# Calculated mean nearest-neighbour distance, formation energy and density of crystals that contain arsenic

Calculations with PET-MAD-S 1.6 in UPET yield the mean nearest-neighbour distance, formation energy and density of 15 crystals that contain arsenic, which the table collects. The mean atomic mass is not a result of the calculations but follows directly from the formula.

```
crystal,structure,mean nearest-neighbour distance (Å),formation energy (eV/atom),mean atomic mass (u),density (g/cm³)
GaTlAs2,P4/mmm,2.7622,0.115,105.99,7.59
Ga6In2As5N3,Pm,2.1594,-0.218,66.54,5.84
GaInSbAs,Pmn2_1,2.5633,-0.280,95.31,5.57
Ga4As2PN,Pm,2.1904,-0.286,59.21,5.17
Ga2InAs3,Imm2,2.4828,-0.412,79.84,5.39
Al5InSb2As4,Pm,2.5180,-0.425,66.08,4.24
AlGa2InAs4,Pm,2.4733,-0.444,72.62,4.98
Al3In4As7,C2,2.5175,-0.471,76.05,4.88
Ga5AsP4,Cm,2.3660,-0.501,54.74,4.39
AlGa3As2P2,P3m1,2.3991,-0.517,55.99,4.31
Al3GaInAs5,Imm2,2.4798,-0.524,64.01,4.44
Al5GaAs3P2N,Cm,2.2379,-0.570,42.11,3.53
Al6GaAs7,R3m,2.4579,-0.591,54.00,3.92
BaZn2AsP,P4mm,2.6154,-0.729,74.80,4.78
YInPt2As,P4/nmm,2.7000,-0.797,133.76,10.68
```

- With 10.68 g/cm³, YInPt2As has the highest density of all, while the density of Al5GaAs3P2N, 3.53 g/cm³, is the lowest in the table.
- The density and the mean atomic mass mostly rise together: crystals with a higher density usually show a higher mean atomic mass.
- Ga6In2As5N3 and Al3In4As7 go against this tendency: Ga6In2As5N3 has the higher density of the two (5.84 g/cm³ against 4.88 g/cm³), yet its mean atomic mass, 66.54 u, is lower than that of Al3In4As7, 76.05 u.
- In Al3In4As7 the atoms weigh more on average than in Ga6In2As5N3, yet Al3In4As7 is less dense. The reason is the larger volume per atom, 25.9 Å³ as against 18.9 Å³.
- Likewise, Ga4As2PN has the higher density when compared with BaZn2AsP (5.17 g/cm³ against 4.78 g/cm³), but the mean atomic mass of Ga4As2PN, 59.21 u, is lower than that of BaZn2AsP, 74.80 u.
- Although the atoms of BaZn2AsP are heavier, it is the less dense of the two because they take up more room: 26.0 Å³ per atom against 19.0 Å³ for Ga4As2PN.
- Among the crystals, 7 contain aluminium. Their densities average 4.33 g/cm³, those of the others 6.18 g/cm³.